Calculated change in volume per atom and distance to the site's neighbours of point defects in crystals that contain sulfur

This table collects calculated change in volume per atom and distance to the site's neighbours for 11 point defects in crystals that contain sulfur, obtained with LDA in CP2K.

```
crystal,crystal structure,defect,change in volume (%),mean distance to neighbours (Å)
VMoS4,P-6m2,25% As,2.67,2.6197
ZrTiSe2S2,P3m1,"I-doped, −3% biaxial strain in the (0001) plane, cell of 24 atoms",2.33,2.8821
SnSeS,P3m1,"Cl-doped, −1.2% biaxial strain in the (0001) plane, cell of 27 atoms",1.26,2.7656
Sn3SeS5,P3m1,5% Cl,1.19,2.7388
TiSn2S6,C2/m,"Bi-doped, cell of 27 atoms",0.51,2.7177
TiSnS4,C2/m,16.7% Ga,0.42,2.4634
AlAgSeS,R3m,"As-doped, +3% biaxial strain in the (0001) plane, cell of 28 atoms",0.34,2.5203
MoS2,R3m,5.56% As,-0.57,2.5185
ZrSeS,C2/m,"P-doped, cell of 36 atoms",-0.84,2.5254
CuInS2,P-4m2,10% Zn,-1.46,2.3142
Bi2S2O,P4/nmm,25% Sb,-1.88,2.2764
```

Of all entries, I-doped ZrTiSe2S2 has the largest distance to the site's neighbours, 2.8821 Å, and Bi2S2O with 25% Sb the smallest, 2.2764 Å. Most crystals with a larger change in volume per atom also show a larger distance to the site's neighbours, although the pattern is not strict. Against this tendency, TiSnS4 with 16.7% Ga combines a larger change in volume per atom than P-doped ZrSeS (0.42 % against -0.84 %) with a distance to the site's neighbours that is smaller (2.4634 Å against 2.5254 Å).